# Computed density, shear modulus and Poisson's ratio for crystals that contain germanium

For 8 crystals that contain germanium, the table gives the density, shear modulus and Poisson's ratio as calculated with r2SCAN+rVV10 in the unnamed plane-wave code.

| crystal | density (g/cm³) | shear modulus (GPa) | Poisson's ratio |
|---|---|---|---|
| GeSn2Se2S (P3m1) | 5.553 | 22.5 | 0.25 |
| GeSnTe (P2_1/m) | 5.606 | 14.6 | 0.32 |
| La2GeI2 (C2/m) | 5.351 | 14.2 | 0.26 |
| SiGe3 (P-4m2) | 4.673 | 59.6 | 0.20 |
| GePbSe2 (R3m) | 6.587 | 15.6 | 0.27 |
| SiGe (Imm2) | 3.946 | 63.1 | 0.21 |
| MgGeO3 (R-3) | 5.000 | 109.9 | 0.26 |
| GePb3Se4 (C2/m) | 6.976 | 12.2 | 0.29 |

The density ranges from 3.946 g/cm³ for SiGe to 6.976 g/cm³ for GePb3Se4. A higher density largely goes together with a higher Poisson's ratio, though not for every pair of crystals. Compared with MgGeO3, GeSn2Se2S has a higher density (5.553 g/cm³ against 5.000 g/cm³) but a lower Poisson's ratio (0.25 against 0.26), contrary to the trend. Close agreement in density, 5.553 g/cm³ for GeSn2Se2S and 5.606 g/cm³ for GeSnTe, comes with a clear difference in Poisson's ratio, 0.25 and 0.32.